## Results for crystals that contain strontium: density, elastic constant C44 and shear modulus

This entry records density, elastic constant C44 and shear modulus of 6 crystals that contain strontium. The values were calculated with PBE, using VASP.

| crystal | density (g/cm³) | C44 (GPa) | shear modulus (GPa) |
|---|---|---|---|
| Sr2ScNbO6 (P4/mmm) | 4.986 | 64.29 | 85 |
| Sr2MgMoO6 (Fm-3m) | 5.133 | 83.42 | 80 |
| SrLi2MgP2O8 (P-3) | 3.404 | 55.21 | 53 |
| Sr6BiSbN2 (Fm-3m) | 5.115 | 36.66 | 37 |
| SrGa3 (Cu3Au type) | 5.299 | 30.72 | 26 |
| SrMg2Bi2 (P-3m1) | 5.630 | 22.90 | 22 |

In most pairs of crystals, the one with the higher shear modulus had the lower density. The comparison of Sr2ScNbO6 with SrLi2MgP2O8 ran the other way. With 85 GPa against 53 GPa, Sr2ScNbO6 had the higher shear modulus, yet its density of 4.986 g/cm³ was higher than the 3.404 g/cm³ of SrLi2MgP2O8. The 3 crystals that contain oxygen had a mean density of 4.508 g/cm³, the others one of 5.348 g/cm³. At the top of the range in density stood SrMg2Bi2 with 5.630 g/cm³, and at the bottom SrLi2MgP2O8 with 3.404 g/cm³. Volumes from PBE are usually slightly larger than measured ones, which makes the densities slightly too low. These results say nothing about whether each crystal can be made. Some of them exist only on paper.